Calculated density and lattice parameter a of crystals of space group P3m1 that contain carbon

For 8 crystals of space group P3m1 that contain carbon, we calculated the density and lattice parameter a with rev-vdW-DF2, using VASP 6.6.1. The results are collected in the table below.

| crystal | density (g/cm³) | a (Å) |
|---|---|---|
| TaSi2C3 | 6.7 | 2.8651 |
| HfSi2C3 | 6.4 | 2.9004 |
| Hf2Si4Ge3C3 | 6.2 | 3.3047 |
| Nb3Ge2Sn3C4 | 6.2 | 3.3685 |
| Ta3Ge2Pb3C4 | 9.5 | 3.4402 |
| SiAs2Se5C | 5.4 | 3.7022 |
| GeAs2Se5C | 5.6 | 3.7441 |
| SnAs2Se5C | 5.8 | 3.7977 |

The values of the lattice parameter a span a range between TaSi2C3, at 2.8651 Å, and SnAs2Se5C, at 3.7977 Å. Crystals with a larger lattice parameter a tend to have a lower density, although the trend is not strict. Ta3Ge2Pb3C4 runs against this trend. Its lattice parameter a is larger than that of HfSi2C3 (3.4402 Å against 2.9004 Å), yet its density is higher (9.5 g/cm³ against 6.4 g/cm³).